Using PBEsol in VASP 6.6.1, I worked out the mean nearest-neighbour distance, density of states near the Fermi level and formation energy for 14 crystals of space group P2_1/m, and these calculated values make up the table below. The mean atomic mass is fixed by the formula, so it is not one of the calculated results.

```
crystal   mean nearest-neighbour distance (Å)  DOS within 0.2 eV of the Fermi level (states/eV per atom)  formation energy (eV/atom)  mean atomic mass (u)
Si3C                                     2.01                                                      0.171                        0.63                    24
MnRuP2                                   2.28                                                      0.573                       -0.70                    54
NiPtSiGe                                 2.36                                                      0.363                       -0.55                    89
TiMoS3                                   2.38                                                      0.340                       -1.20                    48
NiIrGe2                                  2.41                                                      0.279                       -0.37                    99
AlCo2Ni                                  2.41                                                      0.890                       -0.21                    51
PdPt2Si                                  2.46                                                      0.447                       -0.40                   131
TiMoSi2                                  2.51                                                      0.550                       -0.59                    50
Al3Ni                                    2.52                                                      0.391                       -0.25                    35
Cu2Pt                                    2.56                                                      0.455                       -0.11                   107
PdPtTe2                                  2.60                                                      0.517                       -0.32                   139
CuPd2Sn                                  2.66                                                      0.352                       -0.39                    99
WMo                                      2.72                                                      0.516                       -0.01                   140
HfNb                                     2.83                                                      1.341                        0.06                   136
```

On the whole, crystals with a larger mean nearest-neighbour distance also have a higher mean atomic mass, although the pattern is not perfect. Al3Ni goes against this. Its mean nearest-neighbour distance is larger than that of NiPtSiGe (2.52 Å against 2.36 Å), yet its mean atomic mass is lower (35 u against 89 u).

Likewise, TiMoSi2 has a larger mean nearest-neighbour distance than NiIrGe2 (2.51 Å and 2.41 Å respectively), but the mean atomic mass of TiMoSi2 is lower, with 50 u against 99 u. Although the mean nearest-neighbour distance of TiMoS3 (2.38 Å) is very close to that of NiIrGe2 (2.41 Å), the mean atomic mass is quite different: 48 u against 99 u.